**Crystals with the hcp structure compared by volume per atom and density**

This entry collects calculated values of the volume per atom and density for 11 crystals with the hcp structure. All calculations were carried out in VASP 6.6.1 at the PBEsol+D4 level.

```
crystal  volume per atom (Å³)  density (g/cm³)
Ni                      10.23              9.5
Cu                      11.10              9.5
Ru                      13.19             12.7
Zn                      13.70              7.9
Tc                      13.82             11.7
Pd                      14.39             12.3
Hf                      21.32             13.9
Zr                      22.28              6.8
Mg                      23.23              1.7
In                      24.86              7.7
Tl                      27.74             12.2
```

The volume per atom does not appear to follow the density in any systematic way for the crystals listed here. Density is obtained by dividing the mean atomic mass by the volume per atom. For masses in u and volumes in Å³, the quotient times 1.6605 yields g/cm³. With 13.9 g/cm³, Hf shows the highest density of the set, while Mg, with 1.7 g/cm³, shows the lowest. The density hardly distinguishes Pd (12.3 g/cm³) from Tl (12.2 g/cm³), whereas the volume per atom does, being 14.39 Å³ for the former and 27.74 Å³ for the latter.